I used the unnamed code with PBEsol to calculate the density of states near the Fermi level, Poisson's ratio and volume per atom of 7 crystals of space group P-31m that contain oxygen. The table collects the results.

```
crystal	DOS within 0.2 eV of the Fermi level (states/eV per atom)	Poisson's ratio	volume per atom (Å³)
CaIr2O6	0.74	0.3231	12.674
CaRh2O6	0.82	0.3158	12.356
CaCo2O6	0.55	0.3084	11.110
Mn2ZnO6	0.39	0.3068	9.492
Ti6NO2	0.67	0.2833	11.847
Y6O	1.40	0.2570	26.401
Sc6O	1.47	0.2540	20.136
```

I find that a higher density of states near the Fermi level usually goes with a larger volume per atom here. One deviation concerns CaRh2O6 and CaIr2O6: with 0.82 states/eV per atom against 0.74 states/eV per atom, CaRh2O6 has the higher density of states near the Fermi level, yet its volume per atom, 12.356 Å³, is smaller than the 12.674 Å³ of CaIr2O6. In this table the largest volume per atom belongs to Y6O, with 26.401 Å³, and the smallest volume per atom to Mn2ZnO6, with 9.492 Å³. The volume per atom grows steadily as the changing element moves down its group (CaCo2O6 11.110 Å³, CaRh2O6 12.356 Å³, CaIr2O6 12.674 Å³).